Status of the c-axis Drude plasma energy, density of states near the Fermi level and mean nearest-neighbour distance calculations for crystals of space group I4mm

The table below lists the c-axis Drude plasma energy, density of states near the Fermi level and mean nearest-neighbour distance I have calculated so far for 7 crystals of space group I4mm, using r2SCAN in the unnamed code. The mean atomic mass in the table is not a calculated result. It follows directly from the formula of each crystal.

```
crystal   mean atomic mass (u)  c-axis Drude plasma energy (eV)  DOS within 0.2 eV of the Fermi level (states/eV per atom)  mean nearest-neighbour distance (Å)
Ti2VCN2                     31                            3.142                                                       0.45                               2.0720
HfWSi                      130                            3.657                                                       0.37                               2.6924
LaRhGe3                     92                            4.135                                                       0.31                               2.5904
SnSb                       120                            2.501                                                       0.30                               2.8883
SnAs                        97                            2.519                                                       0.25                               2.7024
SnP                         75                            2.910                                                       0.24                               2.6091
ZrHfAlN3                    56                            1.675                                                       0.18                               2.1054
```

I find the highest c-axis Drude plasma energy for LaRhGe3, at 4.135 eV, and the lowest c-axis Drude plasma energy for ZrHfAlN3, at 1.675 eV. I see a general tendency for a higher c-axis Drude plasma energy to go with a higher density of states near the Fermi level.

I note an exception in LaRhGe3 compared with Ti2VCN2: its c-axis Drude plasma energy is higher (4.135 eV versus 3.142 eV), while its density of states near the Fermi level is lower (0.31 states/eV per atom versus 0.45 states/eV per atom). I see a further case with SnP and SnSb: SnP has the higher c-axis Drude plasma energy (2.910 eV, compared with 2.501 eV for SnSb), but its density of states near the Fermi level is lower, at 0.24 states/eV per atom against 0.30 states/eV per atom.